All values below come from PBE calculations in VASP and give the gap between filled and empty levels and maximum atomic spin moment of 9 point defects in crystals that contain nitrogen. All structures were relaxed with PBEsol before these calculations.

| crystal | crystal structure | defect | gap between filled and empty levels (eV) | max. spin moment of an atom (μB) |
|---|---|---|---|---|
| BN | – | N vacancy, sheet, cell of 31 atoms | 0.435 | 0.1 |
| YAlIn2N4 | Pm | Cd-doped, cell of 32 atoms | 0.000 | 0.1 |
| ScAlN2 | P4/mmm | N interstitial, cell of 33 atoms | 0.000 | 0.2 |
| Al2B3N5 | C2 | N vacancy (site 2 of 3), cell of 29 atoms | 0.352 | 0.2 |
| Y6AlInN8 | C2/m | 12.5% C | 0.000 | 0.3 |
| Ca2IN | R-3m | Ca vacancy, cell of 27 atoms | 0.129 | 0.4 |
| Si3Ge3N8 | Pm | 6.25% C | 0.556 | 0.4 |
| Ge3N4 | I-43d | C-doped, cell of 28 atoms | 0.842 | 0.4 |
| Si2GeN4 | P2_1/m | Ge vacancy, cell of 27 atoms | 0.000 | 0.7 |

Averaged over the 3 crystals that contain germanium, the gap between filled and empty levels is 0.466 eV. The others average 0.153 eV. No clear trend links gap between filled and empty levels to maximum atomic spin moment in this table.